What you see in the table are the band gap, mean nearest-neighbour distance and density of 8 crystals that contain oxygen, calculated with PBE+D4+U using VASP 6.6.1. Unlike the other columns, the mean atomic mass is fixed by the formula alone.

```
crystal	structure	band gap (eV)	mean atomic mass (u)	mean nearest-neighbour distance (Å)	density (g/cm³)
AlInCdO4	R3m	1.004	45.5	2.00	6.08
HgBiO2	P4mm	0.000	110.4	2.29	10.26
AuBiO2	P4mm	0.000	109.5	2.31	11.81
ZnO	zinc blende	1.396	40.7	1.95	5.92
InBiO2	P4mm	0.000	88.9	2.27	8.19
MgAlInO4	R3m	2.606	32.9	1.95	4.84
CuBiO2	P4mm	0.000	76.1	2.12	9.04
ZnAlInO4	R3m	2.244	38.7	1.94	5.75
```

The density is highest for AuBiO2 (11.81 g/cm³) and lowest for MgAlInO4 (4.84 g/cm³). If you sort by mean atomic mass, the density tends to climb along with it. It is a tendency, not a strict rule. HgBiO2 and AuBiO2 go against the trend. HgBiO2 has the higher mean atomic mass of the two (110.4 u versus 109.5 u), but its density of 10.26 g/cm³ is lower than the 11.81 g/cm³ we get for AuBiO2. You might expect HgBiO2 to be denser than AuBiO2, given its heavier atoms. But they take up more room, 17.9 Å³ per atom compared with 15.4 Å³, and since density is mean atomic mass over volume per atom, this decides it. The 4 crystals that contain bismuth have a mean density of 9.82 g/cm³. For the rest, the mean is 5.65 g/cm³.